**Crystals that contain tellurium and their calculated formation energy, density and maximum zone-centre phonon frequency without LO shift**

Below are the formation energy, density and maximum zone-centre phonon frequency without LO shift of 11 crystals that contain tellurium. They were calculated with PET-MAD-S 1.6. The program was UPET 0.3.1. A calculated result does not prove that a crystal can be made. Some of these crystals exist only on paper.

| crystal | formation energy (eV/atom) | density (g/cm³) | max. phonon at Γ, no LO shift (cm⁻¹) |
|---|---|---|---|
| CdPb2Te2Se (I4mm) | -0.5195 | 7.69 | 126 |
| BaPd2TeC (P4mm) | -0.1528 | 7.62 | 349 |
| SnPbTeS (C2/m) | -0.4547 | 6.80 | 158 |
| WGeTe8 (P422) | 0.1162 | 6.52 | 175 |
| ZnHg2Pb3Te6 (P3m1) | -0.2985 | 6.48 | 155 |
| Zn2HgTe2Se (Imm2) | -0.5028 | 6.41 | 195 |
| Sn2TeSe (R-3m) | -0.3426 | 6.16 | 125 |
| BeCd4Te5 (R3m) | -0.5090 | 5.58 | 463 |
| SrAl4PbTe8 (P422) | -0.7919 | 5.10 | 362 |
| Na2Ga2Te3Se (Fmm2) | -0.7940 | 4.87 | 248 |
| Mg6Te5Se (Cm) | -1.1403 | 3.69 | 289 |

The density ranges from 3.69 g/cm³ for Mg6Te5Se to 7.69 g/cm³ for CdPb2Te2Se. As a rule, a higher formation energy goes with a higher density in this table. ZnHg2Pb3Te6 and CdPb2Te2Se go against this tendency. The formation energy of ZnHg2Pb3Te6 is higher, at -0.2985 eV/atom against -0.5195 eV/atom. Yet its density is lower, at 6.48 g/cm³ against 7.69 g/cm³.